## Table of minimum direct gaps: crystals of space group Cc

We calculated minimum direct gaps for 6 crystals of space group Cc with PBE0@PBE, running GPAW. The values follow. The structures used here had been relaxed with LDA. Unlike the other columns, mean atomic mass is taken from the formula, not calculated.

```
crystal	mean atomic mass (u)	minimum direct gap (eV)
Li2TeO3	32	4.9
MgZn2S3	42	4.6
Ga2S3	47	3.7
CaSeS	50	2.3
SrSeS	66	2.5
BaSeS	83	2.7
```

Broadly, minimum direct gap falls as mean atomic mass rises. BaSeS and CaSeS go against this tendency. The mean atomic mass of BaSeS is 83 u and that of CaSeS is 50 u, but the minimum direct gap of BaSeS, 2.7 eV, is larger than that of CaSeS, 2.3 eV. The minimum direct gap rises at every step of CaSeS 2.3 eV, SrSeS 2.5 eV, BaSeS 2.7 eV, where a single element is replaced by the next one down its group. The largest minimum direct gap is that of Li2TeO3, at 4.9 eV, and the smallest is that of CaSeS, at 2.3 eV.